**Results for crystals that contain lead (band gaps)**

I calculated the band gaps of 9 crystals that contain lead with PBE, using the unnamed code, and the values are collected in the table below. I added the mean atomic mass for comparison, but it comes straight from the formula rather than from the calculations.

| crystal | structure | band gap (eV) | mean atomic mass (u) |
|---|---|---|---|
| PbF2 | P-3m1 | 3.0 | 81.73 |
| Pb3TeSe2 | P-3m1 | 0.6 | 151.19 |
| Pb3O2 | P6mm | 0.0 | 130.72 |
| Ta3PbO | P4/mmm | 0.0 | 153.21 |
| PbHNO4 | P2_1/m | 3.1 | 40.89 |
| PbF2 | Pnma | 4.4 | 81.73 |
| Zr2Pb3C3 | I4/mmm | 0.0 | 105.01 |
| PbTe | P3m1 | 0.0 | 167.40 |
| PbF2 | I4_1/amd | 4.1 | 81.73 |

I averaged the band gap separately: 3.8 eV for the 3 crystals that contain fluorine, and 0.6 eV for the rest. I see a general trend: a larger band gap usually comes with a lower mean atomic mass. One case that goes against this is Pb3TeSe2 and Zr2Pb3C3: Pb3TeSe2 has the larger band gap of the two (0.6 eV against 0.0 eV), yet its mean atomic mass of 151.19 u is higher than the 105.01 u of Zr2Pb3C3.